**Table of surface energy, density of states near the Fermi level and work function for films with (10-10) faces that contain silicon**

For each of the 11 films with (10-10) faces that contain silicon below, the surface energy, density of states near the Fermi level and work function were calculated with PBE, using VASP 6.6.1.

| crystal | crystal structure | film | surface energy (J/m²) | DOS within 0.2 eV of the Fermi level (states/eV per atom) | work function (eV) |
|---|---|---|---|---|---|
| SiC(10-10) | NiAs type | 7.5 Å | 2.9 | 0.442 | 6.0 |
| Ni3W2Si(10-10) | P6_3/mmc | 4.1 Å | 2.8 | 1.297 | 4.5 |
| NbReSi(10-10) | P-62m | 6.0 Å | 2.7 | 1.016 | 4.4 |
| Fe2Si(10-10) | P-3m1 | 13.6 Å | 2.2 | 0.679 | 4.6 |
| Co2NiSi6(10-10) | P-3m1 | 9.8 Å | 1.8 | 0.440 | 4.9 |
| PdPtSi(10-10) | P-62m | 22.4 Å | 1.5 | 0.236 | 4.8 |
| TaSiC2(10-10) | P6_3mc | 11.1 Å | 1.5 | 0.288 | 4.0 |
| CoNi2Si6(10-10) | P-3m1 | 9.9 Å | 1.5 | 0.335 | 4.8 |
| Pd2Si(10-10) | P-62m | 17.0 Å | 1.4 | 0.233 | 4.7 |
| Pd6SiGe2(10-10) | P-62m | 17.4 Å | 1.2 | 0.271 | 4.6 |
| SiPb(10-10) | wurtzite | 11.5 Å | 0.5 | 0.107 | 4.5 |

SiC(10-10) has the highest surface energy in the table, at 2.9 J/m², while SiPb(10-10) has the lowest, at 0.5 J/m². On the whole, the density of states near the Fermi level tends to be higher where the surface energy is higher. The tendency does not hold for SiC(10-10) and NbReSi(10-10). Although SiC(10-10) has a higher surface energy (2.9 J/m², against 2.7 J/m² for NbReSi(10-10)), its density of states near the Fermi level of 0.442 states/eV per atom is lower than the 1.016 states/eV per atom of NbReSi(10-10).